# Calculated formation energy, volume per atom and density of crystals of two elements

The table below summarises the formation energy, volume per atom and density of 9 crystals of two elements. All values were obtained from SevenNet-l3i5 calculations performed in SevenNet.

| crystal | formation energy (eV/atom) | volume per atom (Å³) | density (g/cm³) |
|---|---|---|---|
| HfH2 (fluorite) | -0.465 | 8.82 | 11.33 |
| RhGe (Pnma) | -0.563 | 15.56 | 9.37 |
| W5Mo (Cmmm) | -0.015 | 16.16 | 17.39 |
| NbRu (P4/mmm) | -0.183 | 16.16 | 9.96 |
| ThO2 (rutile) | -3.714 | 17.56 | 8.32 |
| Mo2As3 (C2/m) | -0.302 | 17.69 | 7.82 |
| TiO2 (P3_121) | -3.009 | 20.21 | 2.19 |
| ThAl2 (P6/mmm) | -0.467 | 23.43 | 6.76 |
| InSn (C2/m) | 0.020 | 27.60 | 7.03 |

- A higher density is, for the most part, accompanied by a smaller volume per atom.
- Comparing InSn with TiO2 illustrates a departure from the trend. With a density of 7.03 g/cm³ against 2.19 g/cm³, InSn might be expected to follow the pattern, yet its volume per atom of 27.60 Å³ is larger than the 20.21 Å³ found for TiO2.
- The atoms of InSn are heavier on average than those of TiO2 (116.8 u against 26.6 u), and this accounts for its greater density in spite of its larger volume per atom.
- Of the crystals considered, InSn has the largest volume per atom, at 27.60 Å³, whereas HfH2 has the smallest, at 8.82 Å³.